**Computed density and lattice parameter c for crystals of space group C2/c that contain arsenic**

The following table contains calculated values of the density and lattice parameter c for 6 crystals of space group C2/c that contain arsenic. The calculations were performed in VASP 6.6.1 with PBEsol.

| crystal | density (g/cm³) | c (Å) |
|---|---|---|
| PdAs2 | 7.3 | 6.20 |
| TaAsO5 | 5.8 | 7.53 |
| PtAs2 | 9.7 | 6.16 |
| AsO2 | 5.6 | 5.06 |
| Cd2As3I | 6.1 | 7.97 |
| NiAs2 | 6.8 | 5.93 |

The lattice parameter c and the density of these crystals do not appear to be related in any clear way. Going down the group for the one changing element, the lattice parameter c varies without a consistent direction: NiAs2 5.93 Å, PdAs2 6.20 Å, PtAs2 6.16 Å.